**Table of substitution energy, distance to the site's neighbours and change in volume per atom for gallium-doped crystals**

For 19 gallium-doped crystals, substitution energy, distance to the site's neighbours and change in volume per atom were computed using PET-MAD-S 1.6 in UPET, and the results are collected below.

<table>
<tr><th>crystal</th><th>crystal structure</th><th>defect</th><th>substitution energy (eV)</th><th>mean distance to neighbours (Å)</th><th>change in volume (%)</th></tr>
<tr><td>WSiGe</td><td>Amm2</td><td>Ga-doped, cell of 24 atoms</td><td>-0.35</td><td>2.701</td><td>-0.1</td></tr>
<tr><td>Si7Ge5</td><td>Cm</td><td>Ga-doped, cell of 24 atoms</td><td>0.14</td><td>2.387</td><td>0.2</td></tr>
<tr><td>Si2PbC3</td><td>P3m1</td><td>Ga-doped, cell of 36 atoms</td><td>1.17</td><td>2.084</td><td>1.1</td></tr>
<tr><td>ZnAl4Ni</td><td>I422</td><td>Ga-doped, cell of 24 atoms</td><td>0.18</td><td>2.563</td><td>0.6</td></tr>
<tr><td>HfGeO4</td><td>Cmmm</td><td>Ga-doped, cell of 24 atoms</td><td>1.01</td><td>2.007</td><td>1.3</td></tr>
<tr><td>Si4GeC3</td><td>Pmm2</td><td>Ga-doped, cell of 32 atoms</td><td>-0.39</td><td>2.034</td><td>0.4</td></tr>
<tr><td>PtTe2</td><td>CdI2 type</td><td>Ga-doped, cell of 27 atoms</td><td>0.76</td><td>2.819</td><td>1.1</td></tr>
<tr><td>Cd</td><td>hcp</td><td>Ga-doped, cell of 36 atoms</td><td>0.43</td><td>3.147</td><td>-0.6</td></tr>
<tr><td>Si2GeC</td><td>P3m1</td><td>Ga-doped, cell of 36 atoms</td><td>0.12</td><td>1.979</td><td>-0.2</td></tr>
<tr><td>SiC</td><td>P6_3mc</td><td>Ga-doped, cell of 48 atoms</td><td>1.93</td><td>1.982</td><td>0.9</td></tr>
<tr><td>TiTaAl8</td><td>P2/m</td><td>Ga-doped, cell of 40 atoms</td><td>0.16</td><td>2.852</td><td>0.0</td></tr>
<tr><td>GeSn</td><td>R-3m</td><td>Ga-doped, cell of 28 atoms</td><td>-0.19</td><td>2.538</td><td>-1.9</td></tr>
<tr><td>HfSn3O8</td><td>P2/m</td><td>Ga-doped, cell of 24 atoms</td><td>1.79</td><td>2.006</td><td>-1.6</td></tr>
<tr><td>InCuSe2</td><td>I-42d</td><td>Ga-doped, cell of 32 atoms</td><td>-0.03</td><td>2.458</td><td>-1.4</td></tr>
<tr><td>Zn2CdO3</td><td>P3m1</td><td>Ga-doped, cell of 36 atoms</td><td>-2.73</td><td>1.850</td><td>-2.4</td></tr>
<tr><td>CaSi</td><td>Cmcm</td><td>Ga-doped, cell of 32 atoms</td><td>0.08</td><td>2.523</td><td>0.7</td></tr>
<tr><td>Ba3Zn2Au2P4</td><td>P-3m1</td><td>Ga-doped, cell of 44 atoms</td><td>0.34</td><td>2.503</td><td>0.2</td></tr>
<tr><td>ZnSiAs2</td><td>R3m</td><td>Ga-doped, cell of 28 atoms</td><td>-0.07</td><td>2.435</td><td>0.4</td></tr>
<tr><td>Ba2In2O5</td><td>Ima2</td><td>Ga-doped, cell of 36 atoms</td><td>-0.17</td><td>2.134</td><td>-1.9</td></tr>
</table>

No clear relation between distance to the site's neighbours and change in volume per atom shows up in this table. Splitting the table, the 4 crystals that contain oxygen give a mean distance to the site's neighbours of 1.999 Å, and the remaining ones 2.467 Å. Compare Ga-doped InCuSe2 and Ga-doped ZnSiAs2. Their distances to the site's neighbours almost match (2.458 Å, 2.435 Å), while their changes in volume per atom differ clearly (-1.4 %, 0.4 %). At 3.147 Å, the distance to the site's neighbours of Ga-doped Cd is the largest in the set, while Ga-doped Zn2CdO3 sits at the bottom with 1.850 Å. Neutral defects only. Atoms are exchanged with the pure elements in computing the energies.